Computed effective electron mass, mean nearest-neighbour distance and band gap of crystals of 5 elements

The table gives effective electron mass, mean nearest-neighbour distance and band gap of 16 crystals of 5 elements. These are calculated values, obtained with PBEsol in VASP 6.6.1.

\begin{tabular}{lrrrr}
\hline
crystal & structure & electron mass (mₑ) & mean nearest-neighbour distance (Å) & band gap (eV) \\
\hline
YScSi3N4O3 & Cmm2 & 1.0 & 1.775 & 2.5 \\
Al2GaBP2N2 & Pm & 0.4 & 1.868 & 0.8 \\
CdPbTeSO6 & Pm & 1.0 & 1.877 & 2.2 \\
Ba3Sr2Ta2Nb2O15 & P3m1 & 0.8 & 2.077 & 3.0 \\
Y2ScAl2GaN6 & C2 & 0.4 & 2.101 & 1.0 \\
BaSrHfTiO6 & Pmm2 & 0.6 & 2.112 & 2.5 \\
CaLiHfNbO6 & F-43m & 0.5 & 2.142 & 2.5 \\
Ba3Al3Si2GeH3 & R3 & 0.3 & 2.143 & 0.6 \\
Zn2Ag4Si2S7O & P1 & 0.2 & 2.150 & 1.6 \\
BaSrZrPbO6 & P4\_2/mmc & 0.3 & 2.254 & 1.7 \\
Al4GaIn5As6P4 & Pm & 0.1 & 2.451 & 0.6 \\
Mg3Zn6Cd3Se11S & P31m & 0.1 & 2.470 & 0.9 \\
Mg2Cd2HgSe4S & Pm & 0.1 & 2.564 & 0.4 \\
Mg3HgTe2SeS & P3m1 & 0.1 & 2.600 & 0.5 \\
Mg2Cd2Te2SeS & Pmm2 & 0.1 & 2.600 & 1.1 \\
Cs2InAgCl4F2 & I4/mmm & 0.3 & 2.601 & 1.1 \\
\hline
\end{tabular}

The mean nearest-neighbour distance of Cs2InAgCl4F2 is the largest in the set (2.601 Å). The mean nearest-neighbour distance of YScSi3N4O3 is the smallest (1.775 Å). Sorting by mean nearest-neighbour distance roughly reverses the order by effective electron mass. A larger mean nearest-neighbour distance mostly means a smaller effective electron mass. Cs2InAgCl4F2 and Al4GaIn5As6P4 go against this. Cs2InAgCl4F2 has the larger mean nearest-neighbour distance (2.601 Å against 2.451 Å), yet its effective electron mass is larger: 0.3 mₑ against 0.1 mₑ. With 1.868 Å and 1.877 Å, Al2GaBP2N2 and CdPbTeSO6 match in mean nearest-neighbour distance. In effective electron mass they differ, at 0.4 mₑ and 1.0 mₑ.